The table lists the electron affinity and ionisation energy of 11 films with (010) faces, calculated with r2SCAN+rVV10 in the unnamed code.

```
crystal       crystal structure    film  electron affinity (eV)  ionisation energy (eV)
KCSN(010)                  Pbcm  13.1 Å                   1.621                   6.205
ScAlN2(010)              Pna2_1   6.8 Å                   1.891                   4.777
MgZnO2(010)              Pmc2_1  16.8 Å                   3.059                   5.171
Si2N2O(010)              Cmc2_1  11.0 Å                   3.132                   6.797
HfO2(010)                  Pnma   9.9 Å                   3.184                   7.441
Nb2O5(010)                 Pmmn   6.4 Å                   3.776                   6.088
LiInSe2(010)             Pna2_1   8.6 Å                   3.953                   6.296
NbAlO4(010)                Pbcn  16.9 Å                   4.004                   7.125
FeAsSe(010)              P2_1/c  14.5 Å                   4.707                   4.765
PdS2(010)                  Pbca   8.4 Å                   4.992                   5.110
ZrTi3O8(010)               Cmmm  10.0 Å                   5.473                   7.367
```

Knowing the electron affinity of a crystal in this table says little about its ionisation energy. The mean ionisation energy is 6.665 eV among the 6 crystals that contain oxygen and 5.431 eV among the others. The highest ionisation energy belongs to HfO2(010) (7.441 eV), the lowest to FeAsSe(010) (4.765 eV).